Crystals of space group I4mm: formation energy, density and mean nearest-neighbour distance

The formation energy, density and mean nearest-neighbour distance shown below were not measured but calculated, with LDA in GPAW 26.7.0, for 13 crystals of space group I4mm.

| crystal | formation energy (eV/atom) | density (g/cm³) | mean nearest-neighbour distance (Å) |
|---|---|---|---|
| Cu2AuPdSn2 | -0.214 | 11.2 | 2.62 |
| MoSiGe | -0.391 | 7.9 | 2.60 |
| VSiGe | -0.331 | 6.4 | 2.56 |
| LaNiPtSi2 | -0.903 | 8.9 | 2.50 |
| TaNbWC3 | -0.404 | 13.0 | 2.17 |
| TiTaNbC3 | -0.795 | 9.5 | 2.15 |
| ScAlInN3 | -1.146 | 6.0 | 2.06 |
| Mg3PbO4 | -2.199 | 4.4 | 2.01 |
| BaVZnO4 | -2.246 | 5.6 | 1.99 |
| LuMgScO4 | -3.272 | 6.8 | 1.91 |
| HfWO5 | -2.853 | 5.6 | 1.84 |
| TiWO5 | -2.689 | 4.4 | 1.82 |
| VWO5 | -2.400 | 4.7 | 1.79 |

There is a clear trend between the mean nearest-neighbour distance and the formation energy. On the whole, the crystals with a larger mean nearest-neighbour distance also show a higher formation energy. The comparison of LuMgScO4 with VWO5 goes against the trend. Although LuMgScO4 has the larger mean nearest-neighbour distance of the two, 1.91 Å rather than 1.79 Å, its formation energy is lower: -3.272 eV/atom against -2.400 eV/atom. Of all the crystals listed, Cu2AuPdSn2 has the largest mean nearest-neighbour distance (2.62 Å) and VWO5 the smallest (1.79 Å).